Data set: electron affinity, ionisation energy and band gap of films with (11-20) faces

This table lists the electron affinity, ionisation energy and band gap of 17 films with (11-20) faces. We calculate all values with RPBE in SIESTA. Before these calculations, we relax all crystal structures with PBEsol.

```
crystal,crystal structure,film,electron affinity (eV),ionisation energy (eV),band gap (eV)
ZnSnN2(11-20),P3m1,5.1 Å,4.67,4.98,0.308
AlGaO3(11-20),R3c,9.8 Å,4.53,6.89,2.351
GaInN2(11-20),P3m1,5.0 Å,4.21,4.95,0.739
In4AsP2N(11-20),R3m,6.1 Å,4.11,4.76,0.649
AlIn3P4(11-20),P3m1,6.1 Å,4.02,5.31,1.290
GeTe(11-20),R3m,6.2 Å,3.97,4.47,0.503
Ga4InSb5(11-20),R3m,8.8 Å,3.61,4.34,0.738
AlInSbP(11-20),R3m,4.2 Å,3.33,5.12,1.786
MgCd3Se3S(11-20),R3m,4.2 Å,3.31,5.88,2.570
Li2AlAuAs2(11-20),R3m,8.5 Å,3.23,3.89,0.655
GaInAs2(11-20),R3m,4.2 Å,3.19,4.96,1.774
Mg5TeS4(11-20),R-3m,3.8 Å,2.86,4.98,2.115
Si3Sn(11-20),R3m,"4.0 Å, H-capped",2.82,4.97,2.151
MgZn3S4(11-20),P3m1,3.8 Å,2.60,6.38,3.782
LaMg2TaO6(11-20),R-3,5.6 Å,1.96,5.65,3.686
LaLuY2O6(11-20),P3m1,3.7 Å,0.89,4.12,3.234
NaScO2(11-20),R-3m,7.9 Å,0.75,3.95,3.199
```

A larger band gap generally goes with a smaller electron affinity in this table. Compare AlGaO3(11-20) with Li2AlAuAs2(11-20): AlGaO3(11-20) has a larger band gap (2.351 eV against 0.655 eV), and still its electron affinity is larger (4.53 eV against 3.23 eV).